### Computed values of band gaps: crystals that contain zirconium

The table lists band gaps for 14 crystals that contain zirconium, calculated with WC in SIESTA. The crystal structures were relaxed beforehand with LDA. Unlike the other quantities, the mean atomic mass requires no calculation beyond the formula.

| crystal | mean atomic mass (u) | band gap (eV) |
|---|---|---|
| Zr2Ti3N5 (R-3m) | 39.6 | 0.000 |
| ZrHf2Nb3N6 (P3m1) | 67.6 | 0.000 |
| Zr2Mo3N5 (R-3m) | 54.0 | 0.000 |
| ZrHf3O8 (P-4m2) | 62.9 | 4.313 |
| ZrHf2TiO8 (Pmm2) | 52.0 | 2.744 |
| BaCaZr2O6 (P4/mmm) | 45.6 | 3.198 |
| Zr2Hf3N5 (R-3m) | 78.8 | 0.000 |
| ZrHf3O8 (Pmm2) | 62.9 | 4.328 |
| Ba2CaZr4PbO12 (I4/mmm) | 53.9 | 3.313 |
| Zr2TiO6 (Immm) | 36.3 | 1.851 |
| ZrO2 (P2_1/c) | 41.1 | 3.567 |
| BaSrZr2O6 (P4/mmm) | 50.3 | 3.203 |
| Zr2Nb3N5 (R-3m) | 53.1 | 0.000 |
| BaZr2PbO6 (P4/mmm) | 62.3 | 3.390 |

In this set, the band gap shows no clear dependence on the mean atomic mass. Among the 9 crystals that contain oxygen, the band gap averages 3.323 eV. The other crystals average 0.000 eV. Although Ba2CaZr4PbO12 and Zr2Nb3N5 are close in mean atomic mass, at 53.9 u and 53.1 u, they differ clearly in band gap, at 3.313 eV and 0.000 eV.